## Crystals of space group P3m1 that contain selenium: mean nearest-neighbour distance and Poisson's ratio

Below are mean nearest-neighbour distance and Poisson's ratio for 10 crystals of space group P3m1 that contain selenium. The values come from PET-OMat-S+D3(BJ) calculations run in UPET 0.3.1.

<table>
<tr><th>crystal</th><th>mean nearest-neighbour distance (Å)</th><th>Poisson's ratio</th></tr>
<tr><td>Al3Ga5Se8</td><td>2.47</td><td>0.2480</td></tr>
<tr><td>Al4TeSe2S</td><td>2.47</td><td>0.2627</td></tr>
<tr><td>ZnHg2SeS2</td><td>2.48</td><td>0.3545</td></tr>
<tr><td>Ga4Te2SeS</td><td>2.50</td><td>0.2597</td></tr>
<tr><td>Al4Te2SeS</td><td>2.52</td><td>0.2488</td></tr>
<tr><td>BeCd2Te2Se</td><td>2.52</td><td>0.3527</td></tr>
<tr><td>GeSnSeS3</td><td>2.53</td><td>0.2762</td></tr>
<tr><td>Ga3InTe2Se2</td><td>2.59</td><td>0.2511</td></tr>
<tr><td>ZrSn2Se2S4</td><td>2.61</td><td>0.2589</td></tr>
<tr><td>In4Te2SeS</td><td>2.72</td><td>0.2939</td></tr>
</table>

Down the group the mean nearest-neighbour distance shows no consistent rise or fall: Al4Te2SeS 2.52 Å, Ga4Te2SeS 2.50 Å, In4Te2SeS 2.72 Å. No clear link between mean nearest-neighbour distance and Poisson's ratio appears here. Similar mean nearest-neighbour distance does not mean similar Poisson's ratio. For Al3Ga5Se8 and ZnHg2SeS2, the mean nearest-neighbour distance is 2.47 Å and 2.48 Å, the Poisson's ratio 0.2480 and 0.3545.